Calculated Young's modulus, density, Poisson's ratio and bulk modulus of crystals of space group Immm that contain oxygen

The table lists the Young's modulus, density, Poisson's ratio and bulk modulus of 9 crystals of space group Immm that contain oxygen, calculated with PBEsol in VASP 6.6.1. Whether each of these crystals can actually be made lies outside what such calculations show, and some exist only on paper.

| crystal | Young's modulus (GPa) | density (g/cm³) | Poisson's ratio | bulk modulus (GPa) |
|---|---|---|---|---|
| Mg4ZnO5 | 274.9 | 4.28 | 0.224 | 166 |
| Sr2MnO3 | 161.3 | 5.37 | 0.232 | 100 |
| Ca2PdO3 | 167.0 | 5.02 | 0.275 | 124 |
| HfSiGe2O8 | 304.3 | 6.75 | 0.279 | 230 |
| Hf2GeSnO8 | 263.3 | 8.07 | 0.296 | 215 |
| Sc2TaNbO8 | 243.6 | 5.76 | 0.298 | 201 |
| LuTa2AlO8 | 240.6 | 8.30 | 0.298 | 199 |
| Hf3SnO8 | 262.3 | 8.78 | 0.300 | 218 |
| Ba2CuO3 | 108.1 | 6.33 | 0.308 | 94 |

A higher Poisson's ratio tends to go with a higher density in this table. Ba2CuO3 departs from this tendency: its Poisson's ratio is higher than that of LuTa2AlO8 (0.308 against 0.298), yet its density is lower (6.33 g/cm³ against 8.30 g/cm³). Hf3SnO8 has the highest density in the table, at 8.78 g/cm³, and Mg4ZnO5 the lowest, at 4.28 g/cm³. Sc2TaNbO8 and Hf3SnO8 have nearly the same Poisson's ratio (0.298 and 0.300) but clearly different values of the density (5.76 g/cm³ and 8.78 g/cm³).